The transverse speed of sound and elastic constant C12 of 17 crystals of space group F-43m, calculated at the PET-OMat-S level with UPET, are listed in the table. Unlike the other quantities, the mean atomic mass is fixed by the chemical formula and requires no calculation.

| crystal | transverse speed of sound (km/s) | C12 (GPa) | mean atomic mass (u) |
|---|---|---|---|
| TaW2Mo | 2.55 | 179.48 | 161 |
| ErScGaAu | 1.50 | 69.88 | 120 |
| RbNdMgHg | 1.30 | 17.54 | 114 |
| ZrHfNb4 | 1.52 | 127.55 | 107 |
| YMgCdAu | 1.57 | 60.41 | 106 |
| KNdMgHg | 1.45 | 22.01 | 102 |
| ZrVMnOs | 2.69 | 127.93 | 97 |
| LiNdMgHg | 1.22 | 36.22 | 94 |
| LaLuFe4 | 1.95 | 56.14 | 90 |
| AlMo4Se8 | 2.55 | 50.56 | 80 |
| TiCo4W | 3.35 | 147.71 | 78 |
| LiInCdNi | 2.21 | 60.10 | 73 |
| NbNiCu2 | 1.72 | 93.62 | 70 |
| Fe2CoGe | 3.12 | 167.02 | 61 |
| Zr5SnN8 | 3.70 | 146.49 | 49 |
| SiGe5N8 | 5.34 | 141.74 | 36 |
| SrLiTiH6 | 3.13 | 22.23 | 16 |

The upper end of the transverse speed of sound range is occupied by SiGe5N8 (5.34 km/s) and the lower end by LiNdMgHg (1.22 km/s). A higher transverse speed of sound is generally accompanied by a lower mean atomic mass, although the trend is not strict. An exception is provided by TaW2Mo and LiNdMgHg: TaW2Mo has the higher transverse speed of sound (2.55 km/s against 1.22 km/s), yet its mean atomic mass is higher (161 u against 94 u).